Films with (100) faces: calculated electron affinity, band gap and ionisation energy

This memo covers 12 films with (100) faces. For each one the table gives the electron affinity, band gap and ionisation energy, calculated with r2SCAN in VASP. Before these calculations, all structures had been relaxed with PBEsol.

| crystal | crystal structure | film | electron affinity (eV) | band gap (eV) | ionisation energy (eV) |
|---|---|---|---|---|---|
| NaAlSi(100) | – | 8 Å, Al at the surface | 3.19 | 0.2 | 3.4 |
| AlGaInN3(100) | C2/m | 22.5 Å | 6.43 | 0.3 | 6.7 |
| AlIn4As5(100) | I-4m2 | 6.4 Å | 4.63 | 0.5 | 5.1 |
| LiBiTeSe(100) | Pmn2_1 | 6.7 Å | 4.33 | 0.7 | 5.0 |
| SiGe(100) | Iba2 | 6.8 Å, H-capped | 3.58 | 0.8 | 4.4 |
| GaInAs2(100) | – | 12 Å, As at the surface | 3.93 | 1.3 | 5.2 |
| WO3(100) | P4/ncc | 10.5 Å | 7.24 | 1.8 | 9.0 |
| Ag2S(100) | Cmcm | 9.3 Å | 4.04 | 1.8 | 5.8 |
| TiO2(100) | P4_2/mnm | 11.5 Å | 5.58 | 2.4 | 8.0 |
| GaPO4(100) | I-4 | 7.4 Å | 5.19 | 3.8 | 9.0 |
| ZrO2(100) | – | 10 Å, O at the surface | 3.63 | 4.0 | 7.6 |
| CsHF2(100) | I4/mcm | 12.2 Å | 0.72 | 7.2 | 8.0 |

Of all entries, CsHF2(100) shows the largest band gap (7.2 eV), while NaAlSi(100) shows the smallest band gap (0.2 eV). In general, a higher ionisation energy goes with a larger band gap in this set, with some exceptions.

One exception is WO3(100): its ionisation energy is higher than that of ZrO2(100) (9.0 eV against 7.6 eV), yet its band gap is smaller (1.8 eV against 4.0 eV). I split the table into the 3 crystals that contain aluminium and the remainder. The mean band gap is 0.3 eV in the first group and 2.6 eV in the second.